# Computed distance to the site's neighbours and change in volume per atom of point defects in crystals that contain phosphorus

Using the chgnet package at the CHGNet 0.3.0 level, we obtain the distance to the site's neighbours and change in volume per atom of 11 point defects in crystals that contain phosphorus, listed in the table.

\begin{tabular}{lrrrr}
\hline
crystal & crystal structure & defect & mean distance to neighbours (Å) & change in volume (\%) \\
\hline
AlGa5P6 & P3m1 & 20\% Sn & 2.604 & 4.315 \\
TaWMo2P4 & Pmm2 & 25\% As, −0.8\% biaxial strain in the (001) plane & 2.600 & 4.019 \\
CdP2 & Pna2\_1 & Sb-doped, cell of 24 atoms & 2.567 & 2.802 \\
Al2BP3 & P3m1 & 16.7\% Se & 2.510 & 1.888 \\
Ir2P & antifluorite & Au-doped, cell of 24 atoms & 2.538 & 1.085 \\
Nb2AsP & Imm2 & 20\% Si & 2.613 & 0.676 \\
NbP & Fdd2 & 10\% S, +0.75\% biaxial strain in the (110) plane & 2.572 & -0.249 \\
MnP4 & P-1 & 16.7\% Fe & 2.240 & -0.466 \\
MoP & WC type & 12.5\% S & 2.475 & -0.713 \\
GaBP2 & P-4m2 & 25\% Si & 2.283 & -0.786 \\
AlP & wurtzite & 25\% S & 2.437 & -1.997 \\
\hline
\end{tabular}

Crystals with a larger change in volume per atom mostly have a larger distance to the site's neighbours as well. Sb-doped CdP2 departs from this tendency. Its change in volume per atom is larger than that of Nb2AsP with 20% Si (2.802 % against 0.676 %), but its distance to the site's neighbours is smaller (2.567 Å against 2.613 Å). The change in volume per atom spans from -1.997 % for AlP with 25% S to 4.315 % for AlGa5P6 with 20% Sn.